Below are 6 crystals of space group F-43m with their longitudinal speed of sound, mean nearest-neighbour distance, density and shear modulus, as calculated in the unnamed plane-wave code with r2SCAN.

| crystal | longitudinal speed of sound (km/s) | mean nearest-neighbour distance (Å) | density (g/cm³) | shear modulus (GPa) |
|---|---|---|---|---|
| Si7SnC8 | 10.7 | 1.901 | 3.886 | 176.46 |
| BaCaAlRuO6 | 7.6 | 2.086 | 5.733 | 108.68 |
| Si7Ge8Sn | 6.1 | 2.414 | 4.197 | 58.72 |
| Li2ZnAl | 5.9 | 2.674 | 2.996 | 41.94 |
| CsRbSnCl6 | 2.6 | 2.720 | 3.305 | 7.05 |
| NaLuRhSb | 4.1 | 2.907 | 9.273 | 46.18 |

On the whole, the longitudinal speed of sound and the shear modulus go up together: a higher longitudinal speed of sound tends to come with a higher shear modulus. Li2ZnAl and NaLuRhSb go the other way. Although the longitudinal speed of sound of Li2ZnAl (5.9 km/s) is higher than that of NaLuRhSb (4.1 km/s), the shear modulus of Li2ZnAl (41.94 GPa) is lower than that of NaLuRhSb (46.18 GPa). The shear modulus ranges from 7.05 GPa for CsRbSnCl6 up to 176.46 GPa for Si7SnC8.